For 9 point defects in crystals that contain tin, the distance to the site's neighbours, change in volume per atom and density of states near the Fermi level were calculated with PBE+D3(BJ) in CP2K 2026.2. The results are listed in the table below.

| crystal | crystal structure | defect | mean distance to neighbours (Å) | change in volume (%) | DOS within 0.4 eV of the Fermi level (states/eV per atom) |
|---|---|---|---|---|---|
| Si3Ge4Sn3C2 | Pmm2 | 12.5% As | 2.529 | 0.36 | 0.156 |
| Ge3Sn | P3m1 | P-doped, cell of 36 atoms | 2.559 | −0.29 | 0.147 |
| GeSn | R-3m | 7.14% P | 2.588 | 0.16 | 0.120 |
| SnP | P-3m1 | Bi-doped, cell of 36 atoms | 2.753 | 0.77 | 0.230 |
| Au3Sn2Sb4 | P-3m1 | 25% Ga | 2.824 | −4.34 | 0.380 |
| Si2Ge2Sn | R3m | 8.33% Ga | 2.453 | −0.25 | 0.098 |
| Ge2Sn | P-3m1 | B-doped, cell of 24 atoms | 2.215 | −3.89 | 0.137 |
| SnGeSiC | R3m | As-doped, cell of 28 atoms | 2.203 | −0.60 | 0.131 |
| SiSn2Pb | Pmm2 | 12.5% In | 2.715 | −0.95 | 0.151 |

With some exceptions, the crystals with higher densities of states near the Fermi level are also those with larger distances to the site's neighbours. Compare Si3Ge4Sn3C2 with 12.5% As (density of states near the Fermi level 0.156 states/eV per atom, distance to the site's neighbours 2.529 Å) with GeSn with 7.14% P (density of states near the Fermi level 0.120 states/eV per atom, distance to the site's neighbours 2.588 Å). The density of states near the Fermi level is higher for Si3Ge4Sn3C2 with 12.5% As, but the distance to the site's neighbours is smaller, contrary to the tendency. Averaged over the 6 crystals that contain germanium, the distance to the site's neighbours is 2.425 Å, compared with 2.764 Å for the rest. The distance to the site's neighbours is largest for Au3Sn2Sb4 with 25% Ga (2.824 Å) and smallest for As-doped SnGeSiC (2.203 Å).